Listed below are the gap between filled and empty levels and maximum atomic spin moment of 6 point defects in crystals that contain zirconium. All values were obtained from rSCAN calculations in VASP. Atomic positions and cell parameters were taken from earlier relaxations with PBE.

| crystal | crystal structure | defect | gap between filled and empty levels (eV) | max. spin moment of an atom (μB) |
|---|---|---|---|---|
| ZrHfGe2O8 | I-4 | Ga-doped, cell of 24 atoms | 0.000 | 0.110 |
| ZrO2 | P4_2/nmc | Bi-doped, cell of 24 atoms | 0.376 | 0.131 |
| Zr3HfO8 | Pmm2 | Bi-doped, cell of 24 atoms | 0.214 | 0.144 |
| Zr3Hf2O10 | I4/mmm | 10% N | 0.000 | 0.467 |
| ZrHf3O8 | Pmm2 | Hf vacancy (site 1 of 2), cell of 23 atoms | 0.352 | 0.868 |
| Zr4Co4BiSb3 | P-43m | Zr-on-Co antisite, cell of 24 atoms | 0.288 | 1.251 |

The Zr-on-Co antisite in Zr4Co4BiSb3 has the largest maximum atomic spin moment of all entries, 1.251 μB, while Ga-doped ZrHfGe2O8 has the smallest maximum atomic spin moment, 0.110 μB. Sorting the crystals by gap between filled and empty levels does not produce any clear ordering in maximum atomic spin moment.